Calculated minimum optical phonon frequency, transverse speed of sound and longitudinal speed of sound of crystals that contain platinum

For 11 crystals that contain platinum, the minimum optical phonon frequency, transverse speed of sound and longitudinal speed of sound were obtained from PET-OMat-S calculations in UPET and are collected in the following table.

| crystal | structure | min. optical phonon at Γ (cm⁻¹) | transverse speed of sound (km/s) | longitudinal speed of sound (km/s) |
|---|---|---|---|---|
| Ti4Al7Pt | Pmmm | 71.3 | 3.618 | 6.373 |
| Al6Ni4CuPt | Pm | 75.5 | 2.891 | 5.721 |
| Ti2TaPt3Rh6 | Pmm2 | 81.6 | 3.170 | 5.535 |
| Al2Ni2PtRu | P4mm | 104.3 | 2.547 | 5.244 |
| Mn2FePt | Pmmm | 135.3 | 3.230 | 5.229 |
| MnNi2Pt | Cmmm | 95.2 | 2.647 | 4.991 |
| PtAs2 | Pnnm | 88.7 | 2.453 | 4.630 |
| Co2PdPt | Pmmm | 91.2 | 2.611 | 4.531 |
| NiPtSiGe | Pmm2 | 114.5 | 2.090 | 4.496 |
| MnFePt2 | Pmmm | 94.8 | 2.371 | 4.421 |
| Mg2PtSn | P6_3/mmc | 52.3 | 2.125 | 4.173 |

No clear relation between the longitudinal speed of sound and the minimum optical phonon frequency is apparent in this table. The highest minimum optical phonon frequency in the table is found for Mn2FePt (135.3 cm⁻¹), and the lowest for Mg2PtSn (52.3 cm⁻¹).